This table gathers calculated values of the density, mean nearest-neighbour distance and band gap for 6 crystals of space group R-3m that contain fluorine. All of them come from PBEsol calculations run in SIESTA 5.4.2.

```
crystal   density (g/cm³)  mean nearest-neighbour distance (Å)  band gap (eV)
LiScF4              3.206                                2.098          6.024
BaTiF6              4.366                                1.988          4.474
RbBiF4              5.621                                2.407          4.511
CsBiF4              5.917                                2.431          4.439
LuYSe2F2            6.321                                2.549          1.615
LuOF                9.415                                2.269          5.080
```

Comparing the columns shows that a smaller band gap mostly accompanies a larger mean nearest-neighbour distance, even if the pattern has exceptions. Not every pair fits the tendency. The mean nearest-neighbour distance of LuOF (2.269 Å) is larger than that of BaTiF6 (1.988 Å), but the band gap of LuOF, 5.080 eV, is larger than the 4.474 eV found for BaTiF6. Of the crystals in the table, LiScF4 has the largest band gap, at 6.024 eV, and LuYSe2F2 the smallest band gap, at 1.615 eV.